**Calculated mean nearest-neighbour distance and maximum atomic spin moment for sheets that contain iron**

Below you'll find mean nearest-neighbour distance and maximum atomic spin moment for 12 sheets that contain iron. These are calculated values. I used VASP 6.6.1 with r2SCAN.

```
crystal        mean nearest-neighbour distance (Å)  max. spin moment of an atom (μB)
MgFeI2BrCl                                    2.65                              3.53
Mg2Fe2I5BrCl2                                 2.67                              3.53
Zn3FeBr8                                      2.62                              3.58
FeI2                                          2.83                              3.52
FeCl2                                         2.46                              3.61
MgFeBr3Cl                                     2.57                              3.58
CrFeBr6                                       2.51                              3.89
FeClO                                         2.12                              4.11
ScFeCl6                                       2.40                              4.00
MgFeI3Cl                                      2.70                              3.52
FeBr2                                         2.61                              3.58
FeCl3                                         2.38                              3.98
```

The mean maximum atomic spin moment is 3.52 μB for the 4 crystals that contain iodine. For all others it is 3.79 μB. There is a rough inverse trend. A larger mean nearest-neighbour distance mostly comes with a smaller maximum atomic spin moment. FeCl2 and CrFeBr6 are a counterexample. With 2.51 Å against 2.46 Å, CrFeBr6 has the larger mean nearest-neighbour distance. But its maximum atomic spin moment is larger: 3.89 μB, against 3.61 μB for FeCl2.